Using the unnamed code with PBEsol, I obtained bulk modulus, band gap, formation energy and Young's modulus for 10 crystals that contain oxygen. These are listed in the table. The results do not establish that all of these crystals can be made. Some of them are only known on paper.

```
crystal,bulk modulus (GPa),band gap (eV),formation energy (eV/atom),Young's modulus (GPa)
TaNbP2O8 (Immm),275.0,0.00,-2.0857,379.9
Sr2SiGeO6 (Fm-3m),199.3,1.35,-2.6071,344.5
Si3GeSn4O16 (Immm),233.2,1.75,-2.0192,311.2
RuWO4 (Cmmm),280.3,0.00,-1.5924,307.8
Ba2AlSbO6 (P4/mmm),152.1,0.42,-2.4981,260.3
Cd2SnO4 (Pbam),149.1,0.48,-1.3898,128.7
Sc2O3 (P-3m1),182.0,3.44,-3.5314,111.5
NbInO4 (I-4m2),170.7,2.02,-2.2316,105.5
SrZnSO (Cmcm),73.6,2.31,-1.8460,103.9
SrSeO3 (P2_1/m),55.8,3.63,-1.9682,69.1
```

In most cases I see a higher Young's modulus go along with a higher bulk modulus. This does not hold for RuWO4 and Sr2SiGeO6. Although RuWO4 has the higher bulk modulus (280.3 GPa against 199.3 GPa), its Young's modulus of 307.8 GPa is lower than that of Sr2SiGeO6, 344.5 GPa. The highest bulk modulus in the table belongs to RuWO4 (280.3 GPa), the lowest to SrSeO3 (55.8 GPa). Averaged over the 3 crystals that contain strontium, the bulk modulus is 109.6 GPa, against 206.1 GPa for the remaining ones.